Calculations with PBEsol in VASP 6.6.1 gave transverse speed of sound, mean nearest-neighbour distance and bulk modulus for 7 crystals of space group C2, as tabulated below. The mean atomic mass needs no calculation. It is fixed by the formula.

```
crystal,mean atomic mass (u),transverse speed of sound (km/s),mean nearest-neighbour distance (Å),bulk modulus (GPa)
BaSrC4S4N4,33,1.990,1.530,21.8
Si3Ge3N8,30,5.089,1.763,228.7
Zr2HfO6,51,1.702,1.945,31.9
Al2Ag2SO3,44,2.211,1.984,92.4
Ga4Ag2As2SeS3,68,2.260,2.383,67.0
Cd2Ge2AsP3,67,2.667,2.399,70.1
Ta4AsP3,111,3.248,2.519,212.5
```

At the top of the transverse speed of sound range is Si3Ge3N8 with 5.089 km/s. At the bottom is Zr2HfO6 with 1.702 km/s. Transverse speed of sound and bulk modulus tend to rise together: where transverse speed of sound is higher, bulk modulus is usually higher. Compare BaSrC4S4N4 and Zr2HfO6: BaSrC4S4N4 has the higher transverse speed of sound (1.990 km/s, 1.702 km/s), yet its bulk modulus of 21.8 GPa is lower than that of Zr2HfO6, 31.9 GPa.